**Values of shear modulus, mean nearest-neighbour distance, density and elastic constant C12 for elemental crystals**

Below are 7 elemental crystals with their shear modulus, mean nearest-neighbour distance, density and elastic constant C12. The values come from calculations with RPBE, run in the unnamed code.

<table>
<tr><th>crystal</th><th>structure</th><th>shear modulus (GPa)</th><th>mean nearest-neighbour distance (Å)</th><th>density (g/cm³)</th><th>C12 (GPa)</th></tr>
<tr><td>Ru</td><td>fcc</td><td>182.7</td><td>2.707</td><td>11.961</td><td>209.80</td></tr>
<tr><td>Co</td><td>fcc</td><td>93.2</td><td>2.513</td><td>8.719</td><td>149.00</td></tr>
<tr><td>Ni</td><td>fcc</td><td>90.5</td><td>2.513</td><td>8.690</td><td>141.15</td></tr>
<tr><td>Si</td><td>diamond</td><td>62.2</td><td>2.383</td><td>2.240</td><td>27.25</td></tr>
<tr><td>Cu</td><td>fcc</td><td>47.3</td><td>2.596</td><td>8.534</td><td>108.91</td></tr>
<tr><td>Pd</td><td>fcc</td><td>38.7</td><td>2.815</td><td>11.207</td><td>133.43</td></tr>
<tr><td>Au</td><td>fcc</td><td>15.8</td><td>2.968</td><td>17.688</td><td>115.09</td></tr>
</table>

Where the shear modulus is higher, the elastic constant C12 is mostly higher as well. One exception is Si against Pd. Si has the higher shear modulus (62.2 GPa against 38.7 GPa), but its elastic constant C12 is lower: 27.25 GPa against 133.43 GPa. The elastic constant C12 ranges from 27.25 GPa for Si to 209.80 GPa for Ru.